This table holds calculated values for 15 crystals of space group Imm2 that contain sulfur. It gives their longitudinal speed of sound, Debye temperature and density. PBEsol in VASP was used.

| crystal | longitudinal speed of sound (km/s) | elastic Debye temperature (K) | density (g/cm³) |
|---|---|---|---|
| Hg3SeS2 | 3.159 | 157.8 | 7.739 |
| CdHg4S5 | 3.412 | 173.0 | 7.034 |
| In2Se2S | 2.864 | 176.8 | 5.036 |
| Cd2HgSeS2 | 3.639 | 186.0 | 6.019 |
| In2S3 | 3.111 | 195.9 | 4.220 |
| ZnCd4Se2S3 | 4.058 | 219.5 | 5.149 |
| Zn3Hg2SeS4 | 4.096 | 236.5 | 6.025 |
| MgCd2S3 | 4.591 | 245.1 | 3.983 |
| Ga2Se2S | 3.621 | 246.5 | 4.665 |
| Mg3Se2S | 4.985 | 269.1 | 2.925 |
| Zn5TeSe2S2 | 4.583 | 285.4 | 5.090 |
| Zn5TeSeS3 | 4.644 | 294.9 | 4.873 |
| Mg3SeS2 | 5.547 | 304.7 | 2.526 |
| MgZn2SeS2 | 5.104 | 309.1 | 3.865 |
| Na5LiS3 | 5.208 | 336.0 | 1.851 |

The largest value of the density is 7.739 g/cm³, for Hg3SeS2. The smallest is 1.851 g/cm³, for Na5LiS3. Crystals with a higher Debye temperature mostly have a lower density. Compare Zn3Hg2SeS4 and In2Se2S. Zn3Hg2SeS4 has a higher Debye temperature, 236.5 K against 176.8 K. Yet its density is higher, 6.025 g/cm³ against 5.036 g/cm³.

Not every crystal in this list may be possible to make. The calculations do not decide this. Some exist only on paper.